Computed mean nearest-neighbour distance and surface energy for films that contain zirconium

The mean nearest-neighbour distance and surface energy of 8 films that contain zirconium were calculated with SevenNet-0 in SevenNet, and the results are collected in the following table.

```
crystal,crystal structure,film,mean nearest-neighbour distance (Å),surface energy (J/m²)
ZrTiSi4(010),Amm2,5.4 Å,2.53,1.71
ZrN(110),rock salt,11.2 Å,2.23,2.07
ZrHf(11-20),WC type,12.9 Å,3.02,1.68
ZrGeSb(100),P4/nmm,5.7 Å,2.81,1.06
Zr3Hf(11-20),P-6m2,6.4 Å,2.94,1.51
ZrSi2(001),Cmcm,3.7 Å,2.47,1.77
ZrTa2Ga9(100),C2/m,20.7 Å,2.69,0.87
ZrVMnOs(110),F-43m,8.8 Å,2.56,1.64
```

The highest surface energy in the table belongs to ZrN(110) (2.07 J/m²), the lowest surface energy to ZrTa2Ga9(100) (0.87 J/m²). Surface energy and mean nearest-neighbour distance are negatively correlated in this set: crystals whose surface energy is higher mostly have a smaller mean nearest-neighbour distance. Compared with ZrTa2Ga9(100), ZrHf(11-20) combines a higher surface energy (1.68 J/m² versus 0.87 J/m²) with a larger mean nearest-neighbour distance (3.02 Å versus 2.69 Å), contrary to the tendency stated above.